Worked example: electron affinity, interlayer binding energy, mean nearest-neighbour distance and layer spacing for sheets that contain selenium

Below are 9 sheets that contain selenium. Their electron affinity, interlayer binding energy, mean nearest-neighbour distance and layer spacing were computed at the PBE+D3(BJ) level with GPAW 26.7.0.

```
crystal                             form  electron affinity (eV)  binding energy of the two layers (J/m²)  mean nearest-neighbour distance (Å)  layer spacing (Å)
Bi2TeSe2            parallel, Se over Se                    4.71                                   0.2168                               2.9394             10.814
BiSbTeSe2        turned 180°, Se over Se                    4.67                                   0.2153                               2.8959             10.789
Bi2Se3           turned 180°, Se over Se                    5.00                                   0.2154                               2.8983             10.577
InSe          parallel, Se over a hollow                    4.55                                   0.3003                               2.6559              8.332
GaSe       turned 180°, Se over a hollow                    3.99                                   0.2945                               2.4684              7.924
SnSe2            turned 180°, Se over Se                    5.30                                   0.1980                               2.7224              6.930
MoSe2            turned 180°, Se over Mo                    3.96                                   0.5412                               2.5274              6.379
HfSe2               parallel, Se over Hf                    5.09                                   0.3608                               2.6730              6.276
PtSe2               parallel, Se over Se                    4.49                                   0.2954                               2.5166              6.173
```

The electron affinity and the mean nearest-neighbour distance go roughly hand in hand here. A larger electron affinity generally comes with a larger mean nearest-neighbour distance. An exception to the trend: SnSe2 has a larger electron affinity than Bi2TeSe2 (5.30 eV against 4.71 eV), but a smaller mean nearest-neighbour distance (2.7224 Å against 2.9394 Å). Likewise, HfSe2 does not follow the tendency when set beside BiSbTeSe2. Its electron affinity of 5.09 eV is larger than the 4.67 eV of BiSbTeSe2. Its mean nearest-neighbour distance of 2.6730 Å is nevertheless smaller than the 2.8959 Å of BiSbTeSe2. The largest electron affinity in the table belongs to SnSe2, at 5.30 eV. The smallest belongs to MoSe2, at 3.96 eV.